## Table of surface energy and mean nearest-neighbour distance for films with (010) faces

Below are the surface energy and mean nearest-neighbour distance for 10 films with (010) faces. I obtained every value from SevenNet-l3i5 calculations run in SevenNet.

```
crystal         crystal structure    film  surface energy (J/m²)  mean nearest-neighbour distance (Å)
CoAuSe4(010)               P2_1/c  12.0 Å                   0.14                                2.401
TaNbC2(010)                  C2/m   6.3 Å                   2.47                                2.149
Ti2WMoC4(010)                C2/m   6.1 Å                   2.66                                2.042
NiMo2B2(010)                 Immm   6.7 Å                   2.99                                2.048
ZrPtSi(010)                  Pnma   7.8 Å                   1.77                                2.540
NbV(010)                     Cmmm  13.9 Å                   1.71                                2.636
NbVO5(010)                     Cm   5.6 Å                   0.39                                1.758
LiLa2TaO6(010)             P2_1/c   8.6 Å                   0.91                                2.038
TaNbAsP(010)                 Imm2   5.1 Å                   2.15                                2.503
YGe(010)                     Cmcm  16.1 Å                   0.67                                2.827
```

The surface energy ranges from 0.14 J/m² for CoAuSe4(010) to 2.99 J/m² for NiMo2B2(010). In this table, the mean nearest-neighbour distance and the surface energy show no clear connection. NiMo2B2(010) and LiLa2TaO6(010) have nearly the same mean nearest-neighbour distance (2.048 Å and 2.038 Å), yet their surface energy differs clearly, at 2.99 J/m² against 0.91 J/m².